# Results for crystals of four elements: volume per atom, shear modulus, elastic constant C12 and Poisson's ratio

For 12 crystals of four elements, volume per atom, shear modulus, elastic constant C12 and Poisson's ratio were calculated with PET-MAD-S 1.6 using UPET 0.3.1. The results are given below.

\begin{tabular}{lrrrrr}
\hline
crystal & structure & volume per atom (Å³) & shear modulus (GPa) & C12 (GPa) & Poisson's ratio \\
\hline
AgPdSnSb & P3m1 & 22.190 & 12.8 & 71.7 & 0.415 \\
GaTlAg2O4 & P-3m1 & 13.938 & 25.5 & 84.2 & 0.402 \\
MgZrTlIr & F-43m & 18.558 & 32.2 & 107.6 & 0.374 \\
Mg6TeSeS4 & P3m1 & 24.896 & 19.1 & 41.7 & 0.335 \\
TaVCN & P4/mmm & 9.979 & 129.7 & 317.4 & 0.305 \\
Mg2GeSnAs4 & I-4 & 26.277 & 25.1 & 42.5 & 0.298 \\
AlInB2As4 & R3m & 19.313 & 46.6 & 38.9 & 0.262 \\
ZrHfTi2N4 & I-4m2 & 10.811 & 140.8 & 89.9 & 0.250 \\
HfNb2Mo3N6 & P3m1 & 10.602 & 185.0 & 170.0 & 0.241 \\
InB5Sb4As2 & P3m1 & 18.744 & 60.6 & 44.2 & 0.233 \\
Nb2W2CN3 & P3m1 & 10.628 & 195.7 & 168.1 & 0.209 \\
Zr2Ge2PI & P4mm & 21.573 & 37.5 & 52.2 & 0.179 \\
\hline
\end{tabular}

Of all entries, AgPdSnSb shows the highest Poisson's ratio (0.415) and Zr2Ge2PI the lowest (0.179). The data show a tendency for shear modulus to decrease as Poisson's ratio increases: entries with a higher Poisson's ratio mostly have a lower shear modulus.

Compared with Zr2Ge2PI, ZrHfTi2N4 has a higher Poisson's ratio (0.250 against 0.179) but a higher shear modulus (140.8 GPa against 37.5 GPa), contrary to the tendency. A second exception is GaTlAg2O4 against Mg6TeSeS4: the Poisson's ratio of GaTlAg2O4 is higher (0.402 against 0.335), yet its shear modulus is higher (25.5 GPa against 19.1 GPa).